The following table gives volume per atom and density of states near the Fermi level for 11 crystals that contain thallium. The values were obtained from PBEsol calculations performed with the unnamed code. The mean atomic mass is not a calculated result but follows directly from the chemical formula.

| crystal | mean atomic mass (u) | volume per atom (Å³) | DOS within 0.2 eV of the Fermi level (states/eV per atom) |
|---|---|---|---|
| TiTlCuN2 (P-4m2) | 68.8 | 16.08 | 0.222 |
| TlNi2S2 (I4/mmm) | 77.2 | 17.34 | 0.880 |
| TlCu2Se2 (I4/mmm) | 97.9 | 20.18 | 0.448 |
| TlAuS2 (P6_3/mmc) | 116.4 | 20.54 | 0.679 |
| TlP (CsCl type) | 117.7 | 21.35 | 0.612 |
| DyZnTl (P6_3/mmc) | 144.1 | 22.62 | 2.224 |
| Tl2Au (I4/mcm) | 201.9 | 24.27 | 0.393 |
| Tl2OsBr6 (Fm-3m) | 119.8 | 28.57 | 0.495 |
| TlBiS2 (P-6m2) | 119.4 | 29.47 | 0.267 |
| TlBi (R-3m) | 206.7 | 29.82 | 0.597 |
| Ga2TlCuTe4 (I-42m) | 114.7 | 31.89 | 0.546 |

The table shows a tendency for volume per atom and mean atomic mass to increase together: where the volume per atom is larger, the mean atomic mass is mostly higher. Ga2TlCuTe4 and DyZnTl run against this tendency. The volume per atom of Ga2TlCuTe4 is larger (31.89 Å³ against 22.62 Å³), yet its mean atomic mass is lower (114.7 u against 144.1 u). Although their volume per atom is almost equal, at 29.47 Å³ for TlBiS2 and 29.82 Å³ for TlBi, the two differ markedly in mean atomic mass: 119.4 u against 206.7 u. Of all entries, the volume per atom is largest for Ga2TlCuTe4, at 31.89 Å³, and smallest for TiTlCuN2, at 16.08 Å³.